We report the bulk modulus, volume per atom and shear modulus of 17 crystals that contain antimony. All values were computed with PET-OMat-S in UPET.

```
crystal       structure  bulk modulus (GPa)  volume per atom (Å³)  shear modulus (GPa)
AlIn3Bi2Sb2          Cm               34.64                  36.6                   17
AlGa2InSb4           P1               43.56                  31.6                   24
Al5Bi2Sb3           R3m               43.74                  31.5                   26
GaIn4Sb2As3         R3m               43.87                  31.1                   23
Al5In2Sb5P2          Cm               50.35                  28.7                   28
LaZnAuSb2          P3m1               50.11                  28.5                   24
Sr2InSbS6          Pmm2               39.27                  27.2                   14
IrSb3              Im-3               98.26                  25.9                   54
AlGa3SbAs3           Pm               55.21                  25.3                   35
Ga3SbAsP             Pm               56.40                  24.7                   37
GaSb              I-4m2               49.58                  24.2                   26
Ga5InSbAs2P3         Pm               59.60                  24.2                   37
Al2Ga2SbAsP2        P-4               64.57                  23.6                   40
Cu2SnSb           P-6m2               74.49                  19.5                   26
GaInSbN          P4/mmm               70.88                  19.0                   34
Ti4Al2BiSb         Pmm2               91.44                  18.5                   37
V3Al3BiSb2           C2              114.68                  17.5                   76
```

In most cases, the crystals with a higher bulk modulus have a smaller volume per atom. IrSb3 and Al2Ga2SbAsP2 form an exception. IrSb3 leads in bulk modulus, with 98.26 GPa against 64.57 GPa. Its volume per atom is larger nonetheless, with 25.9 Å³ against 23.6 Å³.

The trend likewise fails for GaIn4Sb2As3 and Sr2InSbS6. With 43.87 GPa against 39.27 GPa, GaIn4Sb2As3 has the higher bulk modulus. The volume per atom of GaIn4Sb2As3 (31.1 Å³) is still larger than that of Sr2InSbS6 (27.2 Å³). At 36.6 Å³, AlIn3Bi2Sb2 shows the largest volume per atom of the set. V3Al3BiSb2 shows the smallest, with 17.5 Å³.